**Volume per atom and minimum direct gap of crystals of four elements**

For 14 crystals of four elements, the table gives the volume per atom and minimum direct gap that PBEsol calculations in GPAW 26.7.0 yield.

\begin{tabular}{lrrr}
\hline
crystal & structure & volume per atom (Å³) & minimum direct gap (eV) \\
\hline
Mg2ZrSiO6 & Pmm2 & 11.87 & 3.216 \\
Sr2HfTiO6 & Amm2 & 13.07 & 3.008 \\
Ba2ZnMoO6 & Fm-3m & 13.16 & 2.356 \\
ZrHfTi2O8 & C222 & 12.71 & 2.286 \\
LaScAl2O6 & P4/mmm & 10.15 & 2.193 \\
K3NaW2O6 & P-3 & 20.18 & 1.992 \\
LaTaPb2O6 & C2/m & 15.30 & 1.857 \\
BeCd3SeS3 & R3m & 22.32 & 1.480 \\
YSc4InN6 & C2/m & 11.90 & 1.443 \\
KTiCuN2 & P-4m2 & 15.56 & 1.322 \\
MgTiAs2S6 & R3 & 20.45 & 1.061 \\
CaGeCS & Pmm2 & 19.46 & 0.694 \\
Zr2HfTiS8 & P-42m & 19.43 & 0.593 \\
Sc2GeTe2Se2 & Imm2 & 25.33 & 0.245 \\
\hline
\end{tabular}

When we move to crystals whose volume per atom is larger, the minimum direct gap mostly becomes smaller. BeCd3SeS3 runs against this tendency: its volume per atom is larger than that of Zr2HfTiS8 (22.32 Å³ against 19.43 Å³), yet its minimum direct gap is larger (1.480 eV against 0.593 eV). Calculations of this kind do not show whether all of these crystals can be made, and some of them exist only on paper.